Here we look at 6 crystals of space group I4_1/amd. Their formation energy and band gap were calculated in the unnamed plane-wave code with r2SCAN, and the table below shows the results. Unlike the other columns, the mean atomic mass was not calculated but simply follows from the formula of each crystal.

<table>
<tr><th>crystal</th><th>formation energy (eV/atom)</th><th>band gap (eV)</th><th>mean atomic mass (u)</th></tr>
<tr><td>YPO4</td><td>-3.31</td><td>6.59</td><td>30.6</td></tr>
<tr><td>LuPO4</td><td>-3.27</td><td>6.87</td><td>45.0</td></tr>
<tr><td>ScPO4</td><td>-3.17</td><td>5.19</td><td>23.3</td></tr>
<tr><td>InPO4</td><td>-2.21</td><td>3.97</td><td>35.0</td></tr>
<tr><td>MoB</td><td>-0.53</td><td>0.00</td><td>53.4</td></tr>
<tr><td>ReB</td><td>-0.09</td><td>0.00</td><td>98.5</td></tr>
</table>

Of all the crystals here, ReB has the highest formation energy (-0.09 eV/atom), while YPO4 has the lowest (-3.31 eV/atom). On the whole, the formation energy falls as the band gap rises: where the band gap is larger, the formation energy is usually lower. Not every pair follows the trend. Compare LuPO4 and YPO4: the band gap is 6.87 eV for LuPO4 and 6.59 eV for YPO4, while the formation energy is -3.27 eV/atom and -3.31 eV/atom, so here the formation energy is higher for the crystal whose band gap is larger.